**Mean nearest-neighbour distance and Fermi velocity of crystals of space group Fm-3m**

Using VASP 6.6.1 and r2SCAN, we calculated the mean nearest-neighbour distance and Fermi velocity of 7 crystals of space group Fm-3m, and the table that follows lists them for each crystal.

<table>
<tr><th>crystal</th><th>mean nearest-neighbour distance (Å)</th><th>mean Fermi velocity (×10⁵ m/s)</th></tr>
<tr><td>Fe3Pb</td><td>2.67</td><td>2.8</td></tr>
<tr><td>TaW3</td><td>2.76</td><td>7.9</td></tr>
<tr><td>Hg3Sb</td><td>3.22</td><td>7.8</td></tr>
<tr><td>Si3Sn</td><td>2.86</td><td>13.6</td></tr>
<tr><td>AlFe3</td><td>2.50</td><td>3.0</td></tr>
<tr><td>V3Mo</td><td>2.62</td><td>4.3</td></tr>
<tr><td>LaSc3</td><td>3.30</td><td>2.7</td></tr>
</table>

The Fermi velocity and the mean nearest-neighbour distance do not appear to be related in any clear way for these crystals.